**Band gap and ionisation energy of single layers**

Here we have 12 single layers, and the table gives their band gap and ionisation energy as we calculate them with HSEsol in the unnamed code. We don't relax the structures in these runs. That step uses PBEsol, a different method, and happens first.

| crystal | band gap (eV) | ionisation energy (eV) |
|---|---|---|
| AlBr3 | 5.3 | 7.845 |
| CrClO | 3.3 | 7.489 |
| Cr2BrClO2 | 3.1 | 7.197 |
| CrBrO | 2.9 | 6.926 |
| PbSeO3 | 4.9 | 6.735 |
| IrBr3 | 3.2 | 6.678 |
| PbSO3 | 4.9 | 6.578 |
| RuBr3 | 1.1 | 6.468 |
| Y2Sb4Te9 | 1.4 | 5.510 |
| Bi2Sb4Te9 | 1.1 | 5.351 |
| Sc2Sb4Te9 | 1.2 | 5.250 |
| In2Sb4Te9 | 0.4 | 5.152 |

AlBr3 has the highest ionisation energy in the table, 7.845 eV, and In2Sb4Te9 has the lowest, 5.152 eV. If we compare any two crystals, the one with the larger band gap most often has the higher ionisation energy as well. One exception shows up with PbSO3 and Cr2BrClO2: PbSO3 has the larger band gap (4.9 eV against 3.1 eV), and still its ionisation energy is lower, 6.578 eV against 7.197 eV. The same thing happens with IrBr3 and CrBrO. Going from CrBrO to IrBr3, the band gap rises from 2.9 eV to 3.2 eV, and still the ionisation energy of IrBr3, at 6.678 eV, is lower than the 6.926 eV of CrBrO. Among these crystals, 4 contain tellurium. Their ionisation energy averages 5.316 eV, compared with 6.989 eV for the others.